Calculations with SevenNet-l3i5, performed in SevenNet 0.13.0, provide the volume per atom, formation energy and density of the 7 crystals of three elements shown below. No calculation is involved in the mean atomic mass, which is obtained from the formula of each crystal.

| crystal | volume per atom (Å³) | mean atomic mass (u) | formation energy (eV/atom) | density (g/cm³) |
|---|---|---|---|---|
| Au8GePb3 (P-4m2) | 21.88 | 189 | -0.02 | 14.356 |
| TiNb3O8 (C2/m) | 11.91 | 38 | -2.55 | 5.282 |
| TlNiSb2 (P-4m2) | 29.08 | 127 | 0.17 | 7.231 |
| Ba2In2O5 (Ima2) | 17.74 | 65 | -2.05 | 6.078 |
| Hf3TiO8 (P-4m2) | 10.97 | 59 | -3.32 | 8.971 |
| TaWC (P3m1) | 13.54 | 126 | -0.29 | 15.403 |
| HfCr3N4 (Pm-3m) | 9.80 | 49 | -0.74 | 8.274 |

- The largest volume per atom belongs to TlNiSb2 (29.08 Å³), the smallest to HfCr3N4 (9.80 Å³).
- There is a general tendency for the volume per atom to be larger when the mean atomic mass is higher.
- Compared with TlNiSb2, Au8GePb3 has a higher mean atomic mass (189 u versus 127 u) but a smaller volume per atom (21.88 Å³ versus 29.08 Å³), contrary to the general pattern.
- TlNiSb2 and TaWC have nearly the same mean atomic mass (127 u and 126 u), but their volume per atom differs clearly: 29.08 Å³ against 13.54 Å³.